With MACE-MPA-0 in MACE, the Young's modulus and Debye temperature were calculated for 12 crystals that contain silicon. The table collects the results.

```
crystal              Young's modulus (GPa)  elastic Debye temperature (K)
Cr2WMoSi8 (P-1)                      398.6                         704.09
ZrHfSi2 (Pm)                         253.3                         463.50
ZrTaSi2 (Pmmm)                       145.2                         338.29
Si2Ge5Sn3 (R3m)                       68.3                         257.13
SiSn3O8 (R-3)                        293.1                         620.78
HfTaSiC (R3m)                        156.2                         310.88
TaIr2MoSi2 (Pmn2_1)                  247.0                         354.00
CoNiPtSi6 (P3m1)                     107.1                         345.21
Y2Re4SiGeC2 (Amm2)                   150.1                         299.70
SiPb6O8 (F-43m)                       43.4                         182.47
Si2GePbN4O2 (P1)                     110.9                         407.44
Pd3PtSi4 (Amm2)                      162.8                         356.11
```

Of all entries, Cr2WMoSi8 has the highest Debye temperature (704.09 K) and SiPb6O8 the lowest (182.47 K). A higher Debye temperature usually goes with a higher Young's modulus in this table, with some exceptions. One exception is CoNiPtSi6: its Debye temperature is higher than that of Y2Re4SiGeC2 (345.21 K against 299.70 K), yet its Young's modulus is lower, at 107.1 GPa against 150.1 GPa.